Crystals that contain nitrogen, densities of states near the Fermi level from calculation

The densities of states near the Fermi level of 10 crystals that contain nitrogen were calculated with PBE+SOC in VASP and are tabulated below. The calculations use structures relaxed earlier with PBE. Unlike the other quantities, the mean atomic mass is taken from the formula rather than calculated.

```
crystal,structure,DOS within 0.2 eV of the Fermi level (states/eV per atom),mean atomic mass (u)
MoN,P-62m,0.871,54.98
HfMoCN,P3m1,0.366,75.11
HfNbCN,P3m1,0.172,74.35
TaNbN,P4/nmm,0.575,95.95
NbN,P-62m,0.150,53.46
TaN,P-62m,0.103,97.48
HfTaN,P4/nmm,0.461,124.48
ZrMoN2,P-3m1,0.328,53.80
HfTiCN,P3m1,0.402,63.09
ZrHfCN,P3m1,0.321,73.93
```

Among these crystals the density of states near the Fermi level is highest for MoN (0.871 states/eV per atom) and lowest for TaN (0.103 states/eV per atom). No consistent connection between density of states near the Fermi level and mean atomic mass appears in the table. The mean density of states near the Fermi level is 0.522 states/eV per atom for the 3 crystals that contain molybdenum and 0.312 states/eV per atom for the remainder.